For 9 indium vacancies, the outward shift of the neighbours, defect formation energy and maximum shift of a host atom were calculated with SevenNet-0+D3(BJ), using SevenNet, and are listed below.

```
crystal     crystal structure                                                defect  mean outward shift of neighbours (Å)  defect formation energy (eV)  max. shift of a host atom (Å)
InSe                    P-6m2            In vacancy (site 2 of 2), cell of 31 atoms                                 −0.74                          1.88                          1.348
GaIn3Se2S2               P3m1  In vacancy (next to 1 In and 3 Se), cell of 31 atoms                                 −0.73                          1.99                          1.299
Al2GaIn2P5                 Pm            In vacancy (site 4 of 4), cell of 39 atoms                                 −0.39                          2.78                          0.519
Ga2In2SeS3               P3m1  In vacancy (next to 1 Ga and 3 Se), cell of 31 atoms                                  0.02                          2.40                          1.335
In2SeS                  P-6m2   In vacancy (next to 1 In and 3 S), cell of 31 atoms                                 −0.01                          2.61                          1.232
YSc2In3N6                P3m1            In vacancy (site 1 of 3), cell of 35 atoms                                  0.16                          1.58                          0.169
In3SbAs2                   Cm            In vacancy (site 5 of 6), cell of 23 atoms                                 −0.26                          2.00                          0.316
In2CdO4                spinel                          In vacancy, cell of 27 atoms                                  0.20                          8.44                          0.258
AlInO3               P6_3/mmc                          In vacancy, cell of 29 atoms                                  0.20                          8.06                          0.201
```

Of all entries, the In vacancy in InSe has the largest maximum shift of a host atom (1.348 Å) and the In vacancy in YSc2In3N6 the smallest maximum shift of a host atom (0.169 Å). Crystals with a larger maximum shift of a host atom tend to have a smaller outward shift of the neighbours. The tendency does not hold for the In vacancy in Ga2In2SeS3 compared with the In vacancy in Al2GaIn2P5. Although the maximum shift of a host atom of the In vacancy in Ga2In2SeS3 is larger, at 1.335 Å against 0.519 Å, its outward shift of the neighbours of 0.02 Å is larger than the −0.39 Å of the In vacancy in Al2GaIn2P5. The maximum shift of a host atom of the In vacancy in InSe, 1.348 Å, is close to that of the In vacancy in Ga2In2SeS3, 1.335 Å. Their outward shifts of the neighbours differ clearly: −0.74 Å against 0.02 Å. A mean maximum shift of a host atom of 1.304 Å is found for the 4 crystals that contain selenium, compared with 0.293 Å for the rest.

Only neutral defects are considered. Atoms removed or added are exchanged with the pure elements.